For 13 films with (001) faces, the band gap and electron affinity given here were obtained from calculations with revTPSS, performed in VASP 6.6.1. Structural relaxation preceded these calculations and was performed with PBEsol.

| crystal | crystal structure | film | band gap (eV) | electron affinity (eV) |
|---|---|---|---|---|
| Ta3In3Te4O8(001) | – | 8 Å, Te at the surface | 0.2 | 4.54 |
| ZnSn2O5(001) | Cmcm | 5.1 Å | 0.3 | 5.76 |
| Ta3In3Se4O8(001) | – | 8 Å, Se at the surface | 0.5 | 5.46 |
| SnO2(001) | rutile | 4.8 Å | 0.7 | 5.55 |
| GeO2(001) | rutile | 4.3 Å | 0.8 | 6.15 |
| SnSO(001) | P2_13 | 11.5 Å | 1.2 | 5.08 |
| MgZnO2(001) | – | 8 Å, Zn at the surface | 1.5 | 3.44 |
| ZnP2(001) | – | 14 Å, P at the surface | 1.6 | 3.47 |
| TiO2(001) | P4_2/mnm | 7.4 Å | 1.7 | 3.92 |
| Ba2HfO4(001) | I4/mmm | 13.3 Å | 3.0 | 0.73 |
| CaBr2(001) | Pnnm | 10.8 Å | 4.8 | 1.72 |
| LiCl(001) | rock salt | 7.6 Å | 6.1 | 0.95 |
| CaF2(001) | Pnma | 13.9 Å | 6.8 | 0.89 |

The table shows a tendency for the band gap to decrease as the electron affinity increases, such that crystals with a larger electron affinity mostly have a smaller band gap. One deviation concerns GeO2(001) and Ta3In3Te4O8(001). The electron affinity is larger for GeO2(001), at 6.15 eV against 4.54 eV, but the band gap of GeO2(001), 0.8 eV, is larger than that of Ta3In3Te4O8(001), 0.2 eV.

The 9 crystals that contain oxygen have a mean electron affinity of 4.51 eV, while the remaining crystals have a mean of 1.76 eV. The values of the electron affinity span the interval between 0.73 eV, found for Ba2HfO4(001), and 6.15 eV, found for GeO2(001).